Quantum ESPRESSO 7.5 calculations at the vdW-DF-cx level gave the band gaps of the 9 crystals of two elements listed here. Crystal structures come from a prior relaxation with rev-vdW-DF2. Mean atomic mass comes from the formula, not from the calculations.

<table>
<tr><th>crystal</th><th>band gap (eV)</th><th>mean atomic mass (u)</th></tr>
<tr><td>PbI2 (P6_3mc)</td><td>2.2</td><td>153.67</td></tr>
<tr><td>PbBr2 (P6_3mc)</td><td>2.5</td><td>122.34</td></tr>
<tr><td>BN (P6_3/mmc)</td><td>3.5</td><td>12.41</td></tr>
<tr><td>PbCl2 (P6_3mc)</td><td>2.9</td><td>92.70</td></tr>
<tr><td>BN (Fmm2)</td><td>3.4</td><td>12.41</td></tr>
<tr><td>BN (zinc blende)</td><td>4.4</td><td>12.41</td></tr>
<tr><td>PbO (P4/nmm)</td><td>1.3</td><td>111.60</td></tr>
<tr><td>PbS (rock salt)</td><td>0.4</td><td>119.63</td></tr>
<tr><td>MoO3 (Pnma)</td><td>1.8</td><td>35.99</td></tr>
</table>

The band gap is largest for BN (zinc blende) (4.4 eV) and smallest for PbS (0.4 eV). Mean atomic mass and band gap mostly move in opposite directions here. One exception: PbI2 has a higher mean atomic mass than PbO (153.67 u against 111.60 u), while its band gap is larger (2.2 eV against 1.3 eV).